Results for crystals that contain indium: minimum direct gaps

Using FLEUR MaX-R8.1 with LDA, I calculated the minimum direct gaps of 10 crystals that contain indium, and these are the values. The crystal structures had been relaxed with r2SCAN before these calculations. I list the mean atomic mass for reference. It comes from the formula, not from the calculations.

| crystal | mean atomic mass (u) | minimum direct gap (eV) |
|---|---|---|
| YSc6InN8 (C2/m) | 36.59 | 0.32 |
| GaInN2 (P3m1) | 53.14 | 0.33 |
| InO (I4/mmm) | 65.41 | 0.41 |
| Sc5InN6 (C2/m) | 35.30 | 0.45 |
| GaInP2 (P3m1) | 61.62 | 0.45 |
| YSc4InN6 (Cm) | 38.97 | 0.48 |
| AlInAsP (Pmm2) | 61.92 | 0.87 |
| Sc3In2N5 (Immm) | 43.45 | 0.98 |
| Sc4InN5 (I4/m) | 36.47 | 1.38 |
| SrIn2Se4 (Cccm) | 90.45 | 1.61 |

There is no clear pattern connecting the minimum direct gap with the mean atomic mass in these data. YSc6InN8 and Sc4InN5 are almost equal in mean atomic mass, at 36.59 u and 36.47 u. Their minimum direct gaps, 0.32 eV and 1.38 eV, are clearly apart.